Below are 10 single layers. For each, ionisation energy and minimum direct gap were calculated with PBE+D3, using VASP. The structures used here come from a relaxation with PBE+D3(BJ). That step came first.

```json
[
  {"crystal": "AlCl3", "ionisation energy (eV)": 7.891, "minimum direct gap (eV)": 5.531},
  {"crystal": "Mg2ZnCl6", "ionisation energy (eV)": 7.901, "minimum direct gap (eV)": 4.875},
  {"crystal": "MgCdCl4", "ionisation energy (eV)": 7.902, "minimum direct gap (eV)": 4.271},
  {"crystal": "Bi4BrCl3O4", "ionisation energy (eV)": 7.368, "minimum direct gap (eV)": 2.716},
  {"crystal": "GaSe", "ionisation energy (eV)": 5.848, "minimum direct gap (eV)": 2.134},
  {"crystal": "Bi2Te2Se", "ionisation energy (eV)": 5.351, "minimum direct gap (eV)": 1.243},
  {"crystal": "BiSbTe3", "ionisation energy (eV)": 5.106, "minimum direct gap (eV)": 1.041},
  {"crystal": "Tl2O", "ionisation energy (eV)": 4.742, "minimum direct gap (eV)": 0.968},
  {"crystal": "Sb4Se3S3", "ionisation energy (eV)": 5.492, "minimum direct gap (eV)": 0.826},
  {"crystal": "CdGeI6", "ionisation energy (eV)": 6.052, "minimum direct gap (eV)": 0.390}
]
```

Sorted by ionisation energy, the crystals show a mostly rising minimum direct gap. A crystal with a higher ionisation energy usually has a larger minimum direct gap. CdGeI6 and Bi2Te2Se break the trend. The ionisation energy is higher for CdGeI6 (6.052 eV) than for Bi2Te2Se (5.351 eV). The minimum direct gap is smaller for CdGeI6 (0.390 eV) than for Bi2Te2Se (1.243 eV). Split the table by whether the crystals contain chlorine. The 4 that do have a mean ionisation energy of 7.766 eV. The others have a mean of 5.432 eV.